## Calculated values of band gaps across crystals that contain gallium

Using revTPSS as implemented in VASP 6.6.1, we computed the band gaps of 11 crystals that contain gallium. The table below summarizes these values. The calculations start from structures that had already been relaxed with PBE. The column for mean atomic mass is derived from each formula and does not depend on the calculations.

| crystal | structure | band gap (eV) | mean atomic mass (u) |
|---|---|---|---|
| KGaF4 | I-4m2 | 5.556 | 30.80 |
| Cs3GaP2 | C2/c | 1.391 | 88.40 |
| GaInNi2Cu2 | P-6m2 | 0.000 | 71.50 |
| GaAlN2 | P-4m2 | 2.558 | 31.18 |
| GaPt3 | Cu3Au type | 0.000 | 163.74 |
| AlGaPN | I2_12_12_1 | 1.756 | 35.42 |
| GaMo6As | Pm-3 | 0.000 | 90.04 |
| Ga2In4As3P3 | Cm | 0.158 | 76.37 |
| AlGaIn2S6 | R3 | 0.929 | 51.87 |
| Al2Ga3InP6 | Cm | 1.484 | 46.98 |
| Ga8P5N3 | I-4m2 | 0.000 | 47.17 |

As a rule, though not without exceptions, a larger band gap goes along with a lower mean atomic mass in this set. An exception is Cs3GaP2: its band gap is larger than that of Ga8P5N3 (1.391 eV against 0.000 eV), yet its mean atomic mass is higher (88.40 u against 47.17 u).